**The defect formation energy and maximum gap near the Fermi level of point defects in crystals that contain phosphorus**

For 7 point defects in crystals that contain phosphorus, the table gives the defect formation energy and maximum gap near the Fermi level as PBEsol calculations in ABINIT yield them.

| crystal | crystal structure | defect | defect formation energy (eV) | max. gap near the Fermi level (eV) |
|---|---|---|---|---|
| GaAlP2 | P3m1 | Al-on-P antisite (site 4 of 6), cell of 36 atoms | 3.97 | 0.452 |
| Al3In2P5 | R3m | P vacancy (site 4 of 5), cell of 29 atoms | 2.23 | 0.590 |
| Al2Ga3P5 | R3m | P-on-Ga antisite (site 2 of 3), cell of 30 atoms | 2.73 | 0.723 |
| AlGa2P3 | P3m1 | Cu interstitial, cell of 25 atoms | 1.80 | 0.736 |
| AlGa3AsP3 | R3m | Ga vacancy (site 2 of 3), cell of 31 atoms | 3.24 | 0.877 |
| AlGa3P4 | Pmm2 | Ga interstitial, cell of 33 atoms | 3.42 | 1.030 |
| AlInP2 | R3m | P vacancy (next to 1 Al and 3 In), cell of 27 atoms | 2.46 | 1.354 |

The maximum gap near the Fermi level ranges from 0.452 eV for the Al-on-P antisite in GaAlP2 to 1.354 eV for the P vacancy in AlInP2. We find no clear connection between the defect formation energy and the maximum gap near the Fermi level among these crystals. The defects are neutral, and their energies refer to atoms exchanged with the pure elements.